Listed below are the density and density of states near the Fermi level of 11 crystals of two elements, as calculated using vdW-DF-cx and the Quantum ESPRESSO 7.5 code.

| crystal | structure | density (g/cm³) | DOS within 0.2 eV of the Fermi level (states/eV per atom) |
|---|---|---|---|
| MgAl | P4/mmm | 2.2 | 0.40 |
| YSi2 | P6/mmm | 4.3 | 0.61 |
| Li3Hg | Cu3Au type | 5.2 | 0.37 |
| ZrAl | P4/mmm | 5.2 | 0.74 |
| VB2 | P6/mmm | 5.2 | 0.40 |
| MoP | WC type | 7.4 | 0.39 |
| PdTe | NiAs type | 9.1 | 0.50 |
| HfAl | P4/mmm | 9.3 | 0.71 |
| PdBi | NiAs type | 11.8 | 0.47 |
| HfC | rock salt | 12.8 | 0.14 |
| HgPd3 | Cu3Au type | 13.7 | 0.98 |

In the present data, the density gives no reliable indication of the density of states near the Fermi level. Of all entries, HgPd3 shows the highest density of states near the Fermi level, 0.98 states/eV per atom, and HfC the lowest, 0.14 states/eV per atom.